**Mean nearest-neighbour distance, density of states near the Fermi level and work function across films that contain hafnium**

I ran r2SCAN calculations in VASP 6.6.1 on 11 films that contain hafnium, and the table below collects their mean nearest-neighbour distance, density of states near the Fermi level and work function.

| crystal | crystal structure | film | mean nearest-neighbour distance (Å) | DOS within 0.2 eV of the Fermi level (states/eV per atom) | work function (eV) |
|---|---|---|---|---|---|
| HfSe(11-20) | WC type | 3.5 Å | 2.7077 | 1.154 | 4.1 |
| Hf3Si2(100) | P4/mbm | 3.5 Å | 2.6216 | 1.078 | 3.8 |
| HfNi2Si2(100) | I4/mmm | 7.4 Å | 2.3360 | 0.769 | 4.7 |
| Hf2Al3(100) | Fdd2 | 4.7 Å | 2.8046 | 0.750 | 4.4 |
| HfTiSiGe(010) | P2_1/m | 7.4 Å | 2.5408 | 0.583 | 3.8 |
| Zr2HfTi3N6(100) | C2/m | 14.0 Å | 2.1209 | 0.443 | 2.7 |
| HfB2(11-20) | P6/mmm | 9.4 Å | 2.0065 | 0.440 | 4.3 |
| Zr2Hf3N5(010) | Immm | 9.0 Å | 2.1806 | 0.434 | 2.1 |
| HfN(10-10) | NiAs type | 8.1 Å | 2.2057 | 0.320 | 3.9 |
| HfTiCN(110) | P4/mmm | 11.0 Å | 2.1355 | 0.234 | 2.9 |
| HfMoN2(11-20) | P-6m2 | 5.4 Å | 2.1022 | 0.234 | 3.5 |

For the 5 entries that contain nitrogen, the mean density of states near the Fermi level comes to 0.333 states/eV per atom. For the others it is 0.796 states/eV per atom. As a rule, the mean nearest-neighbour distance is larger where the density of states near the Fermi level is higher, with some exceptions. Zr2HfTi3N6(100) and HfN(10-10) do not fit the tendency. With 0.443 states/eV per atom against 0.320 states/eV per atom, Zr2HfTi3N6(100) has the higher density of states near the Fermi level, while its mean nearest-neighbour distance of 2.1209 Å is smaller than the 2.2057 Å of HfN(10-10).